The table lists the densities of states near the Fermi level of 6 crystals that contain niobium, calculated with RPBE in SIESTA 5.4.2. Before these calculations, the structures had been relaxed with PBE. Unlike the other columns, the mean atomic mass comes from the formula alone and was not calculated.

| crystal | mean atomic mass (u) | DOS within 0.2 eV of the Fermi level (states/eV per atom) |
|---|---|---|
| ScNb2VB4 (Amm2) | 40.62 | 0.47 |
| NbO2 (rutile) | 41.63 | 0.52 |
| Nb3AlN4 (P-6m2) | 45.22 | 0.04 |
| Nb2AsP (P-6m2) | 72.93 | 0.41 |
| Ta2NbCN2 (Pm) | 82.47 | 0.22 |
| Ta2NbN3 (P-62m) | 82.80 | 0.04 |

On the whole, the density of states near the Fermi level and the mean atomic mass move in opposite directions: where the density of states near the Fermi level is higher, the mean atomic mass is mostly lower. Compare Ta2NbCN2 with Nb3AlN4: the density of states near the Fermi level is higher for Ta2NbCN2 (0.22 states/eV per atom) than for Nb3AlN4 (0.04 states/eV per atom), while the mean atomic mass of Ta2NbCN2 (82.47 u) is higher than that of Nb3AlN4 (45.22 u). This is an exception to the tendency. A mean density of states near the Fermi level of 0.10 states/eV per atom is found for the 3 crystals that contain nitrogen, against 0.47 states/eV per atom for the remaining ones.